### Films with (001) faces and their electron affinity, ionisation energy and minimum direct gap

Table entries give the electron affinity, ionisation energy and minimum direct gap for 11 films with (001) faces. These values come from LDA calculations carried out in GPAW 26.7.0. The crystal structures had been relaxed with PBEsol before these calculations.

```
crystal          crystal structure                     film  electron affinity (eV)  ionisation energy (eV)  minimum direct gap (eV)
HfO2(001)                   rutile                    8.0 Å                    2.56                    5.59                     3.09
Ba2Ca3Cl10(001)                  –  10 Å, Ba at the surface                    1.48                    5.56                     4.07
BaTiAg2Se4(001)               I222                   12.6 Å                    4.60                    5.29                     0.68
TiO2(001)                 I4_1/amd                   14.3 Å                    5.30                    6.56                     1.64
ZrO2(001)                        –   8 Å, Zr at the surface                    2.52                    5.49                     3.00
KF(001)                  rock salt                    5.3 Å                    1.02                    6.36                     5.34
AgCl(001)                rock salt                   10.9 Å                    4.88                    5.70                     2.06
SiO2(001)                 P4_32_12                    8.8 Å                    4.73                    8.33                     3.64
GeSnO4(001)                 P2_1/c                   10.2 Å                    6.63                    7.42                     0.79
PbTe(001)                rock salt                    9.7 Å                    4.04                    4.75                     0.71
LiAlO2(001)               P4_12_12                    7.8 Å                    2.86                    6.61                     3.75
```

In general, the minimum direct gap falls as the electron affinity rises, though not in every case. TiO2(001) and BaTiAg2Se4(001) run against this tendency. TiO2(001) has the larger electron affinity (5.30 eV against 4.60 eV), yet its minimum direct gap is larger (1.64 eV against 0.68 eV). The minimum direct gap ranges from 0.68 eV for BaTiAg2Se4(001) to 5.34 eV for KF(001).